# The layer spacing, energy above the bulk, band gap and mean nearest-neighbour distance of sheets that contain tin

Each row of the table is one of 12 sheets that contain tin. The layer spacing, energy above the bulk, band gap and mean nearest-neighbour distance are given for each. The calculations used r2SCAN+rVV10 and were run in the unnamed plane-wave code.

```
crystal         form  layer spacing (Å)  energy above the bulk (J/m²)  band gap (eV)  mean nearest-neighbour distance (Å)
TaSn2SeS5   2 layers             5.9829                          0.28           0.00                               2.4878
ZrSnS4      2 layers             5.9378                          0.28           0.56                               2.5559
Zr3SnS8     3 layers             5.9107                          0.29           0.29                               2.5690
HfSn3S8     3 layers             5.9584                          0.29           1.16                               2.5634
Hf3SnSe8    2 layers             6.2689                          0.30           0.00                               2.6773
ZrTiSnSe6   2 layers             6.2025                          0.30           0.38                               2.6059
PtSn2Se3S3  2 layers             5.9409                          0.30           1.19                               2.5175
TaSnSe4     2 layers             6.1106                          0.33           0.00                               2.6053
CuSn3O4     3 layers             4.7361                          0.45           0.00                               2.0499
Sn3Se3S     2 layers             8.8130                          0.52           0.31                               2.6497
SnO         5 layers             4.7803                          0.53           0.20                               2.2157
PbSnS2      5 layers             5.8649                          0.72           0.00                               2.6246
```

Now compare layer spacing and mean nearest-neighbour distance. Crystals with a larger layer spacing mostly have a larger mean nearest-neighbour distance as well. This is a tendency, not a strict rule. Not every pair follows the trend. For TaSn2SeS5 the layer spacing is 5.9829 Å and the mean nearest-neighbour distance is 2.4878 Å. For PbSnS2 they are 5.8649 Å and 2.6246 Å. So TaSn2SeS5 has the larger layer spacing, but its mean nearest-neighbour distance is smaller. Start with the extremes. Hf3SnSe8 has the largest mean nearest-neighbour distance in the table, at 2.6773 Å. CuSn3O4 has the smallest, at 2.0499 Å.